This entry recorded the change in volume per atom, gap between filled and empty levels, distance to the site's neighbours and substitution energy of 8 point defects in crystals that contain silicon. All values were calculated at the PBEsol level with the unnamed code.

```
crystal     crystal structure                      defect  change in volume (%)  gap between filled and empty levels (eV)  mean distance to neighbours (Å)  substitution energy (eV)
Si3Ge4Sn           I2_12_12_1   B-doped, cell of 32 atoms                -2.708                                     0.000                             2.12                      0.84
ZnCu2SiSe4                I-4  Ga-doped, cell of 32 atoms                 1.329                                     0.000                             2.49                      1.21
Si2GeN4                    Pm  Ce-doped, cell of 42 atoms                 3.949                                     1.483                             2.15                      1.94
Si2Sn                      Cm  Ga-doped, cell of 36 atoms                -1.347                                     0.000                             2.46                     -0.16
MoSi2                  P6_222  Ga-doped, cell of 27 atoms                 0.651                                     0.000                             2.63                      0.33
MgSiN2                 Pna2_1   F-doped, cell of 32 atoms                 1.211                                     2.681                             1.90                      0.96
YScSiO5                    C2   F-doped, cell of 32 atoms                 1.287                                     0.034                             1.68                      2.17
Cs2SiF6                 Fm-3m  Ge-doped, cell of 36 atoms                 0.828                                     6.618                             1.82                      3.63
```

The table showed a tendency for crystals of higher substitution energy to have a larger gap between filled and empty levels. The tendency did not hold for F-doped YScSiO5 and F-doped MgSiN2. With a higher substitution energy (2.17 eV against 0.96 eV), F-doped YScSiO5 nevertheless had the smaller gap between filled and empty levels of the two (0.034 eV against 2.681 eV).

The defects were taken as neutral, and their energies were given for atoms exchanged with the pure elements.